### Crystals that contain carbon: calculated formation energy and density

Using VASP 6.6.1 with PBEsol, formation energy and density were calculated for 14 crystals that contain carbon. The table gives the results. Mean atomic masses come from the formulas, not from the calculations. Caution: being calculated does not mean a crystal can be made. Some in this list exist only on paper.

```
crystal        structure  mean atomic mass (u)  formation energy (eV/atom)  density (g/cm³)
Si7GeSnC7           P3m1                  29.5                      0.1019             4.09
Ge2Te6C             C222                 102.5                      0.5652             4.46
Zr8Al4CN3          P-3m1                  55.7                     -1.0952             5.67
Ti4C3                R3m                  32.5                     -0.8073             4.77
Ta2VCN2             P3m1                  75.5                     -0.9692            12.33
CaH2CClO3           C2/m                  17.2                     -1.7529             2.47
TaCr4C5             R-3m                  44.9                     -0.0137             8.51
LiTlC       half-Heusler                  74.4                      0.7637             8.84
Ga3InC3            P-6m2                  51.4                      0.6737             6.13
Li4P3C2N            Amm2                  15.9                     -0.1247             1.31
Ta4NbCr3C4            Pm                  85.1                     -0.3783            11.62
ZrHf2BCN              Pc                  80.8                     -1.2064            10.71
ZrTi2C              Cmmm                  49.7                     -0.4559             5.35
Nb4Al3C6        P6_3/mmc                  40.4                     -0.3877             6.06
```

- At 12.33 g/cm³, the density of Ta2VCN2 is the highest in the set, while Li4P3C2N sits at the bottom with 1.31 g/cm³.
- A higher mean atomic mass tends to come with a higher density in this set.
- Not every pair fits. Ge2Te6C has 102.5 u for the mean atomic mass and TaCr4C5 has 44.9 u, but the density of Ge2Te6C (4.46 g/cm³) is lower than that of TaCr4C5 (8.51 g/cm³).
- Density is mean atomic mass over volume per atom. For Ge2Te6C the atoms are heavier, but the volume per atom is 38.2 Å³ against 8.8 Å³ for TaCr4C5. This larger volume makes Ge2Te6C the less dense crystal.
- The 3 crystals that contain tantalum have a mean density of 10.82 g/cm³. The others average 5.44 g/cm³.